Calculations with HSEsol, performed in VASP 6.6.1, provide the band gap and ionisation energy of the 11 films that contain oxygen shown below. Before these calculations, all structures had been relaxed using PBEsol.

\begin{tabular}{lrrrr}
\hline
crystal & crystal structure & film & band gap (eV) & ionisation energy (eV) \\
\hline
LaNbSi2O8(100) & I-4m2 & 10.3 Å & 3.9 & 8.1 \\
CdO(11-20) & wurtzite & 5.4 Å & 2.1 & 6.7 \\
Al2O3(0001) & R-3c & 6.5 Å & 6.8 & 8.4 \\
HfO2(010) & P2\_12\_12 & 10.3 Å & 3.7 & 5.3 \\
ZrTiO4(100) & I-4m2 & 5.8 Å & 4.2 & 7.7 \\
Al2CO(11-20) & R3m & 9.7 Å & 0.9 & 5.4 \\
YCuSO(11-20) & R3m & 9.5 Å & 2.7 & 4.9 \\
BaZnSO(100) & Cmcm & 3.9 Å & 3.8 & 5.7 \\
ScZnAlO4(11-20) & R3m & 4.9 Å & 4.0 & 7.0 \\
Sc2BiBrO4(101) & P4/mmm & 7.2 Å & 3.9 & 6.1 \\
SiO2(110) & I-42d & 8.8 Å & 5.4 & 9.4 \\
\hline
\end{tabular}

A larger band gap tends to go with a higher ionisation energy, although the relation is not strict. Compared with CdO(11-20), HfO2(010) has a larger band gap (3.7 eV versus 2.1 eV) but a lower ionisation energy (5.3 eV versus 6.7 eV), contrary to the general pattern. Among these crystals, Al2O3(0001) shows the largest band gap (6.8 eV), while Al2CO(11-20) shows the smallest (0.9 eV).